# Substitution energy, distance to the site's neighbours and change in volume per atom for a set of point defects in crystals that contain lead

The following values of substitution energy, distance to the site's neighbours and change in volume per atom were calculated for 6 point defects in crystals that contain lead with r2SCAN, using the unnamed plane-wave code.

```
crystal,crystal structure,defect,substitution energy (eV),mean distance to neighbours (Å),change in volume (%)
PbTiO3,P4mm,"Ag-doped, cell of 40 atoms",11.8,2.068,0.8
CuPb2TeO6,I4/m,"N-doped, cell of 50 atoms",4.7,1.993,1.3
PbSbS2Br,C2/m,"P-doped, cell of 30 atoms",1.8,2.755,-0.5
PbSe,rock salt,"Cr-doped, cell of 54 atoms",0.9,2.799,-1.3
Ta3Pb,Pm-3n,"Zr-doped, cell of 32 atoms",-0.2,3.143,0.8
PbO2,Pa-3,"Ge-doped, cell of 48 atoms",-1.5,1.942,-2.5
```

N-doped CuPb2TeO6 shows the largest change in volume per atom, 1.3 %, while Ge-doped PbO2 shows the smallest change in volume per atom, -2.5 %. Where the substitution energy is higher, the change in volume per atom is usually larger as well. The tendency does not hold for P-doped PbSbS2Br and Zr-doped Ta3Pb. The substitution energy of P-doped PbSbS2Br is higher, 1.8 eV against -0.2 eV, but its change in volume per atom, -0.5 %, is smaller than that of Zr-doped Ta3Pb, 0.8 %. Only neutral defects are treated, and atoms removed or added are taken from or given to the pure elements.